For 10 crystals with the cubic Laves structure I ran PBEsol calculations in VASP 6.6.1. The table shows the resulting density of states near the Fermi level, lattice parameter a, formation energy and density.

```
crystal  DOS within 0.2 eV of the Fermi level (states/eV per atom)   a (Å)  formation energy (eV/atom)  density (g/cm³)
SrPt2                                                        0.679  7.7565                       -0.83            13.60
HfFe2                                                        0.811  6.8745                       -0.37            11.87
ThOs2                                                        0.852  7.6414                       -0.23            18.24
ThMg2                                                        0.893  8.4655                        0.03             6.15
ZrIr2                                                        0.933  7.3501                       -0.69            15.91
ScCd2                                                        1.118  7.9801                       -0.20             7.05
YMg2                                                         1.122  8.4691                       -0.08             3.01
ThRu2                                                        1.200  7.5723                       -0.28            13.28
GdCo2                                                        1.365  7.0207                       -0.18            10.56
Li2Ce                                                        2.567  8.1196                        0.31             3.82
```

I get the highest formation energy for Li2Ce, 0.31 eV/atom, and the lowest formation energy for SrPt2, -0.83 eV/atom. I see a tendency for a higher formation energy to come with a lower density, with a few entries that don't follow it. One case that doesn't fit is ThOs2 compared with SrPt2. The formation energy of ThOs2 is -0.23 eV/atom and that of SrPt2 is -0.83 eV/atom, but the density of ThOs2 (18.24 g/cm³) is higher than the 13.60 g/cm³ of SrPt2.